# Computed ionisation energy, electron affinity and band gap for films that contain selenium

This table brings together 12 films that contain selenium and their ionisation energy, electron affinity and band gap. The numbers come from PBE+D4 calculations run in VASP. The atomic positions and cell shapes were relaxed in advance, using PBEsol.

| crystal | crystal structure | film | ionisation energy (eV) | electron affinity (eV) | band gap (eV) |
|---|---|---|---|---|---|
| K3Ca3Se2C3O7F3(11-20) | – | 8 Å, Se at the surface | 5.1 | 2.3 | 2.80 |
| MgCdSeS(11-20) | R3m | 6.2 Å | 6.0 | 3.7 | 2.25 |
| Cd2SeS(11-20) | R3m | 4.2 Å | 5.8 | 3.8 | 2.03 |
| ZnSe(110) | zinc blende | 8.0 Å | 5.7 | 3.7 | 1.97 |
| BiSeCl(001) | Pnma | 11.2 Å | 5.9 | 4.2 | 1.71 |
| Mg5Zn10Te9Se6(100) | – | 11 Å, Se at the surface | 5.4 | 3.8 | 1.61 |
| Bi2SeO2(101) | I4/mmm | 11.1 Å | 4.5 | 3.2 | 1.37 |
| BiSb3Te5Se(010) | Cm | 4.3 Å | 4.8 | 3.5 | 1.25 |
| CdSe(110) | zinc blende | 12.9 Å | 5.7 | 4.5 | 1.20 |
| Ga2Se3(0001) | P6_122 | 16.0 Å | 5.8 | 4.8 | 0.98 |
| ZnHgSe2(10-10) | P6_3mc | 10.8 Å | 5.3 | 4.7 | 0.56 |
| Hg2TeSe(010) | Pmc2_1 | 7.7 Å | 4.9 | 4.4 | 0.44 |

The electron affinity ranges from 2.3 eV for K3Ca3Se2C3O7F3(11-20) up to 4.8 eV for Ga2Se3(0001). A larger electron affinity mostly goes with a smaller band gap in this table, although the trend is not strict. Not all crystals follow this pattern. The electron affinity is larger for Cd2SeS(11-20) (3.8 eV) than for Bi2SeO2(101) (3.2 eV), whereas the band gap of Cd2SeS(11-20) (2.03 eV) is larger than that of Bi2SeO2(101) (1.37 eV).